Logged here are 9 crystals with the hcp structure with their minimum optical phonon frequency, density, maximum zone-centre phonon frequency without LO shift and lattice parameter a, computed at the SevenNet-0 level using SevenNet 0.13.0.

```
crystal  min. optical phonon at Γ (cm⁻¹)  density (g/cm³)  max. phonon at Γ, no LO shift (cm⁻¹)  a (Å)
Cu                                101.99            8.942                                   237   2.56
Rh                                 87.55           11.978                                   212   2.72
Nb                                 58.40            8.131                                   170   2.90
Ru                                 32.81           12.030                                   161   2.74
Ag                                 59.08            9.900                                   155   2.94
Ir                                 68.68           21.893                                   103   2.75
Zr                                 57.45            6.453                                   100   3.22
Hf                                 35.39           13.180                                    88   3.18
Sn                                 28.47            7.048                                    49   3.41
```

Taken across the table, the crystals with the higher maximum zone-centre phonon frequency without LO shift mostly show the smaller lattice parameter a. Nb goes against this: its maximum zone-centre phonon frequency without LO shift is higher than that of Ru (170 cm⁻¹ against 161 cm⁻¹), yet its lattice parameter a is larger (2.90 Å against 2.74 Å).